# Calculated bulk modulus, shear modulus and elastic constant C33 of crystals that contain iodine

This exercise uses calculated data for 15 crystals that contain iodine. The table gives bulk modulus, shear modulus and elastic constant C33, obtained with PET-MAD-S 1.6 in UPET.

```
crystal    structure  bulk modulus (GPa)  shear modulus (GPa)  C33 (GPa)
RbI3          I4/mmm               12.21                    4         10
KTlI2          P-3m1               13.13                    6         22
NaSnIBr2      P4/mmm               19.39                    7         44
Cs2SnPbI6     P4/mmm               15.52                    7         37
CsSnI2Br      P4/mmm               17.27                    9         42
NaCaLaI6        P312               18.76                    9         27
Cd2PI           P3m1               24.93                    9         28
Sn2SbI        P4/mmm               35.71                   10         90
CsGeI2Cl      P4/mmm               21.44                   12         50
Cu2ICl          P3m1               49.17                   13         83
Zn2AsI          P3m1               29.85                   17         40
Mg2PI           P3m1               46.74                   21         96
Li4IN           R-3m               36.76                   23         68
CaAg2IN       P4/mmm               62.17                   25         96
LiNiIO6         P312               74.49                   39         79
```

Next we compare the bulk modulus with the elastic constant C33. Crystals with a higher bulk modulus mostly have a higher elastic constant C33 as well. An exception to the trend: Cd2PI has a higher bulk modulus than CsSnI2Br (24.93 GPa against 17.27 GPa), but a lower elastic constant C33 (28 GPa against 42 GPa).

A calculation like this cannot settle whether a crystal can be made. Several of the crystals here exist only on paper.